Crystals that contain silicon: density, mean nearest-neighbour distance and effective hole mass

What follows is a table of 18 crystals that contain silicon. The density, mean nearest-neighbour distance and effective hole mass in it were calculated at the PBEsol level with Quantum ESPRESSO 7.5.

| crystal | density (g/cm³) | mean nearest-neighbour distance (Å) | hole mass (mₑ) |
|---|---|---|---|
| YTaSiGeO8 (I-4m2) | 6.1 | 1.771 | 2.5 |
| Y2Si2O7 (C2/m) | 4.0 | 1.745 | 2.5 |
| TiSiO4 (Cmmm) | 4.3 | 1.825 | 1.8 |
| Ti3SiO8 (P3m1) | 1.9 | 1.724 | 1.8 |
| SiGeN2O (Cm) | 3.7 | 1.712 | 1.8 |
| CaSi6N8 (Imm2) | 3.0 | 1.763 | 1.5 |
| SiGe2SnO8 (P2/m) | 6.0 | 1.865 | 1.4 |
| Si2GeSnO8 (Pmmm) | 5.6 | 1.826 | 1.3 |
| Si2GeSnO8 (Imm2) | 5.6 | 1.803 | 1.3 |
| Li2SiN2 (I4/mmm) | 1.7 | 1.785 | 1.3 |
| Si3N4 (P6_3/m) | 3.2 | 1.737 | 1.0 |
| Hg6Si2O7 (C2/m) | 9.0 | 1.838 | 0.7 |
| TiSi3C4 (R3m) | 3.4 | 1.902 | 0.7 |
| Si3GeC4 (P3m1) | 4.0 | 1.895 | 0.6 |
| Si4SnC5 (P3m1) | 4.2 | 1.900 | 0.6 |
| HfPdSi (half-Heusler) | 9.6 | 2.605 | 0.5 |
| SiTe2 (I-42d) | 4.9 | 2.528 | 0.3 |
| MgSiSbAs (I2_12_12_1) | 3.9 | 2.494 | 0.2 |

Looking down the columns, crystals with a larger effective hole mass usually show a smaller mean nearest-neighbour distance. Compare TiSiO4 with Si3N4. Although TiSiO4 has the larger effective hole mass, 1.8 mₑ against 1.0 mₑ, its mean nearest-neighbour distance of 1.825 Å is larger than that of Si3N4, 1.737 Å. The mean effective hole mass is 1.7 mₑ for the 9 crystals that contain oxygen and 0.7 mₑ for all the others. These numbers do not show which of the crystals can be made. Some of them have so far only been described on paper.